Computed gap between filled and empty levels and defect formation energy for point defects in crystals that contain sulfur

This memo covers 13 point defects in crystals that contain sulfur. Their gap between filled and empty levels and defect formation energy come from r2SCAN calculations run in GPAW and are given in the table that follows.

| crystal | crystal structure | defect | gap between filled and empty levels (eV) | defect formation energy (eV) |
|---|---|---|---|---|
| Pb2TeS | R-3m | S-on-Te antisite, cell of 28 atoms | 0.93 | −0.23 |
| Sn3TeSeS | P3m1 | Sn vacancy (next to 3 S and 3 Se), cell of 23 atoms | 0.00 | 0.40 |
| Cd5Te4S | R3m | S interstitial, cell of 31 atoms | 1.14 | 0.47 |
| Ge4Te3S | Pm | Te-on-Ge antisite (site 4 of 4), cell of 32 atoms | 0.00 | 1.08 |
| Cd3Hg3Se5S | P3m1 | S-on-Hg antisite (site 2 of 3), cell of 36 atoms | 0.61 | 2.29 |
| AlInS3 | P6_3/mmc | In interstitial, cell of 31 atoms | 0.00 | 2.58 |
| ZnCd2SeS2 | I-4m2 | Cd vacancy, cell of 29 atoms | 1.24 | 3.53 |
| Hf2Sn2SeS7 | Cm | Sn-on-Hf antisite, cell of 24 atoms | 0.70 | 3.72 |
| GaCuS2 | I-42d | Ga interstitial, cell of 33 atoms | 0.00 | 4.03 |
| YTlS2 | R-3m | S vacancy, cell of 27 atoms | 0.67 | 4.23 |
| MgGeCS | Pmm2 | Ge vacancy, cell of 31 atoms | 0.26 | 4.74 |
| Rb2Li2SeS | P2_1/m | Se vacancy, cell of 23 atoms | 1.10 | 5.05 |
| ZnAl2S4 | spinel | Al vacancy, cell of 27 atoms | 0.00 | 6.91 |

Group the rows into the 3 crystals that contain cadmium and the rest. The first group has a mean gap between filled and empty levels of 1.00 eV, the second a mean of 0.37 eV. No clear trend links defect formation energy to gap between filled and empty levels in this set of crystals. Each defect is taken as neutral, and its energy is given for exchange of atoms with the pure elements.